Calculations with PBEsol, performed in the unnamed code, provide the transverse speed of sound, Young's modulus, elastic constant C12 and elastic constant C33 of the 11 crystals of three elements gathered in the following table.

| crystal | transverse speed of sound (km/s) | Young's modulus (GPa) | C12 (GPa) | C33 (GPa) |
|---|---|---|---|---|
| RePbF6 (R-3m) | 1.16 | 29.37 | 62.19 | 131.97 |
| Mg2Cd3Se5 (I-4m2) | 1.79 | 41.23 | 31.36 | 59.41 |
| CsCd4P3 (R-3m) | 2.04 | 59.25 | 37.61 | 66.54 |
| NiCu2Ag (P4mm) | 2.17 | 126.60 | 110.64 | 172.81 |
| In2AsP (R-3m) | 2.23 | 85.06 | 51.48 | 107.22 |
| AlGaSe3 (R-3) | 2.23 | 71.45 | 62.80 | 129.85 |
| TiNiGe (P-62m) | 3.43 | 223.48 | 118.69 | 260.77 |
| NbIrRu2 (P4/mmm) | 3.44 | 425.19 | 241.34 | 445.79 |
| Mg2Ni3B (R-3m) | 3.82 | 211.65 | 89.87 | 286.29 |
| Al3CoCu (P3m1) | 4.23 | 215.85 | 84.31 | 293.17 |
| WMo7N8 (P3m1) | 4.72 | 564.86 | 208.57 | 773.97 |

Crystals with a higher elastic constant C12 tend to have a higher elastic constant C33 as well. Not every pair follows this pattern. Although NiCu2Ag has a higher elastic constant C12 than Al3CoCu, 110.64 GPa versus 84.31 GPa, its elastic constant C33 of 172.81 GPa is lower than that of Al3CoCu, which is 293.17 GPa. At one end of the range stands WMo7N8, with an elastic constant C33 of 773.97 GPa, and at the other Mg2Cd3Se5, with 59.41 GPa.